For 15 crystals that contain aluminium, maximum zone-centre phonon frequency without LO shift, mean nearest-neighbour distance and minimum optical phonon frequency were calculated with PET-OMat-S in UPET 0.3.1. The table sums up what came out.

```
crystal	structure	max. phonon at Γ, no LO shift (cm⁻¹)	mean nearest-neighbour distance (Å)	min. optical phonon at Γ (cm⁻¹)
YAlInN3	Amm2	633.84	2.1588	-310.0
ScAlInN3	P4mm	746.32	2.1466	-202.8
AlB2PN2	Cm	1389.29	1.5443	-74.9
Al9Pt2	P2_1/c	416.48	2.5738	-27.0
AlIn7Sb5P3	P3m1	395.27	2.6830	18.2
Al2Ga2In3P7	R3m	439.33	2.4198	35.2
Al3In2As3N8	Pm	833.58	1.9460	39.6
La2Al3In	Pmm2	313.05	2.8936	69.3
ZrHfAlFe	F-43m	278.81	2.8072	73.3
LuAlO3	P6_3/mmc	813.99	1.9369	80.0
Al5Cu4Ag	Cm	365.18	2.4933	80.1
Mn4Al5Ni	P4/mmm	333.93	2.5807	88.3
LiAlS2	P3m1	554.13	2.2434	92.5
Al3Cu	I4/mmm	329.34	2.7726	122.9
AlNi2Cu	Pmm2	315.68	2.4937	136.4
```

Sorting by mean nearest-neighbour distance mostly sorts by maximum zone-centre phonon frequency without LO shift in reverse: crystals with a larger mean nearest-neighbour distance generally show a lower maximum zone-centre phonon frequency without LO shift. AlIn7Sb5P3 and AlNi2Cu are a case where it does not hold. AlIn7Sb5P3 has 2.6830 Å for mean nearest-neighbour distance and AlNi2Cu has 2.4937 Å, yet the maximum zone-centre phonon frequency without LO shift of AlIn7Sb5P3 is higher, at 395.27 cm⁻¹ against 315.68 cm⁻¹. The same kind of exception shows up for Al9Pt2 and Al5Cu4Ag. Although Al9Pt2 has the larger mean nearest-neighbour distance of the two (2.5738 Å vs. 2.4933 Å), its maximum zone-centre phonon frequency without LO shift of 416.48 cm⁻¹ is higher than the 365.18 cm⁻¹ of Al5Cu4Ag. The phonon table follows the usual convention of writing imaginary frequencies as negative numbers. Any such entry means this form of the structure is not stable. One caveat: not all of these crystals are known to be makeable, and calculations of this kind do not settle that. Some are paper-only.